Band gap and mean nearest-neighbour distance of 10 crystals of space group Pm that contain sulfur, from LDA calculations in CP2K.

```
crystal        band gap (eV)  mean nearest-neighbour distance (Å)
Al8Se7S                 1.04                                2.407
Ga8Se7S                 0.80                                2.411
Bi2Sb6Te6SeS5           0.41                                2.863
Cd4TeSeS2               0.27                                2.560
In8Se7S                 0.26                                2.606
In4Te2SeS               0.23                                2.637
ZnHg3SeS3               0.00                                2.426
Cd2Hg8TeSeS8            0.00                                2.536
TiMoTeSe2S              0.00                                2.501
VSnSe2S2                0.00                                2.416
```

No clear link between band gap and mean nearest-neighbour distance appears here. In Al8Se7S 2.407 Å, Ga8Se7S 2.411 Å, In8Se7S 2.606 Å, one element moves down its group and mean nearest-neighbour distance rises at each step.